### The shear modulus and longitudinal speed of sound of crystals that contain oxygen, as calculated

Below, the shear modulus and longitudinal speed of sound are listed for 12 crystals that contain oxygen. These values were obtained from calculations with rigid-ion Morse in LAMMPS 22 Jul 2025. The mean atomic mass is listed for reference. It follows from the formula and is not a result of the calculations.

| crystal | structure | shear modulus (GPa) | mean atomic mass (u) | longitudinal speed of sound (km/s) |
|---|---|---|---|---|
| Ca2Ge3O8 | C2/m | 58 | 32.8 | 7.02 |
| Ti2AlCuO6 | R3 | 81 | 28.2 | 7.74 |
| ScAlO3 | Imma | 94 | 24.0 | 9.13 |
| GeSnO4 | P-42_1m | 139 | 42.6 | 8.04 |
| TiO2 | Pa-3 | 106 | 26.6 | 9.24 |
| Mg2Zn2SiGeO8 | Imm2 | 92 | 29.1 | 7.86 |
| MgZnSi2O6 | C2/c | 58 | 24.2 | 6.92 |
| BaSrZrTiO6 | F-43m | 91 | 46.0 | 7.17 |
| Li4GeO4 | P-1 | 33 | 18.3 | 6.20 |
| TiO2 | P4_2/mnm | 132 | 26.6 | 9.76 |
| Ti2Sn3O10 | Cmmm | 123 | 40.8 | 8.01 |
| Sc2ZnO4 | spinel | 76 | 31.3 | 7.82 |

- Where the shear modulus is higher, the longitudinal speed of sound is mostly higher too.
- This does not hold for GeSnO4 and TiO2 (Pa-3). The shear modulus of GeSnO4 is higher (139 GPa against 106 GPa), but its longitudinal speed of sound is lower, at 8.04 km/s against 9.24 km/s.
- BaSrZrTiO6 and Sc2ZnO4 also depart from the tendency. Of the two, the higher shear modulus belongs to BaSrZrTiO6 (91 GPa versus 76 GPa), whereas the longitudinal speed of sound of BaSrZrTiO6, 7.17 km/s, is lower than the 7.82 km/s of Sc2ZnO4.
- For the 4 crystals that contain germanium, the mean longitudinal speed of sound is 7.28 km/s. For the remaining ones, it is 8.22 km/s.